This section collects effective electron mass and minimum direct gap for 9 crystals that contain sulfur. The values are results of SCAN calculations carried out with VASP. The crystal structures used here had been relaxed beforehand with PBEsol. The mean atomic mass requires no calculation of the crystal. It is obtained from the formula alone.

\begin{tabular}{lrrrr}
\hline
crystal & structure & electron mass (mₑ) & minimum direct gap (eV) & mean atomic mass (u) \\
\hline
Sn4Se3S5 & Cm & 0.4 & 0.7 & 72.67 \\
Zn5TeSe2S2 & I-4m2 & 0.1 & 1.6 & 67.66 \\
KMoS2 & P-1 & 0.6 & 1.0 & 49.79 \\
Mg3Se2S & Imm2 & 0.2 & 3.4 & 43.82 \\
La2PbS4 & I-42d & 0.5 & 2.6 & 87.61 \\
PtSnS4 & Imma & 0.5 & 1.3 & 73.67 \\
Pb4Se3S & I4/mmm & 0.2 & 0.4 & 137.22 \\
SiSnS4 & C2 & 0.7 & 2.0 & 45.84 \\
ZrHf3S8 & Amm2 & 0.5 & 1.1 & 73.60 \\
\hline
\end{tabular}

The largest effective electron mass in the table belongs to SiSnS4, at 0.7 mₑ, and the smallest to Zn5TeSe2S2, at 0.1 mₑ. The mean atomic mass does not follow the effective electron mass in any evident way for this set of crystals. If the table is split into the 4 crystals that contain selenium and the remainder, the mean effective electron mass is 0.2 mₑ in the first group and 0.6 mₑ in the second.